**Crystals of space group R-3m: volume per atom and density**

This entry covers 13 crystals of space group R-3m. Their volume per atom and density come from EAM calculations run in LAMMPS.

| crystal | volume per atom (Å³) | density (g/cm³) |
|---|---|---|
| Fe2Co3Ni3 | 11.3 | 8.5 |
| Cu3Pt2 | 13.1 | 14.7 |
| Fe2Pd3 | 13.7 | 10.4 |
| Ni3Ag2 | 13.8 | 9.4 |
| FePd3 | 14.0 | 11.1 |
| PdPt | 14.7 | 17.0 |
| W3Mo2 | 15.9 | 15.5 |
| PtW | 16.1 | 19.6 |
| TaMo | 16.7 | 13.8 |
| Ta3Mo2 | 17.0 | 14.3 |
| Ti3W | 17.3 | 7.9 |
| Au3Pt2 | 17.4 | 18.7 |
| TiTa | 17.7 | 10.7 |

- The volume per atom ranges from 11.3 Å³ for Fe2Co3Ni3 up to 17.7 Å³ for TiTa.
- The density does not follow the volume per atom in any clear way here.
- The density in g/cm³ equals 1.6605 times the mean atomic mass in u divided by the volume per atom in Å³.
- Although the volume per atom is almost the same for Ti3W and Au3Pt2, at 17.3 Å³ and 17.4 Å³, the density differs clearly: 7.9 g/cm³ against 18.7 g/cm³.